# Crystals of space group R3m: density and Poisson's ratio

Here are 13 crystals of space group R3m with their density and Poisson's ratio. Every value comes from a PET-OMat-S calculation in UPET 0.3.1.

```
crystal,density (g/cm³),Poisson's ratio
AlGa4P5,3.67,0.234
Sc4AlIn2N7,5.50,0.251
AlGaSbP,4.06,0.266
Al2In3As3P2,4.40,0.273
NaTiBrN,4.11,0.274
ScGaIn3N5,5.87,0.311
Co2NiPd2,10.09,0.320
Li4NiHg2Sn,7.48,0.321
Mn2NiPdSb2,7.69,0.328
Ni4PdPt2,13.23,0.331
Zn2Hg6Te6SeS,6.98,0.332
Cd4HgSe4S,5.66,0.348
Hg5TeSeS3,7.32,0.353
```

On the whole, the crystals with a higher Poisson's ratio are also the ones with a higher density. The trend fails for Cd4HgSe4S and Co2NiPd2. Cd4HgSe4S leads in Poisson's ratio, 0.348 to 0.320, and yet its density of 5.66 g/cm³ is lower than the 10.09 g/cm³ of Co2NiPd2.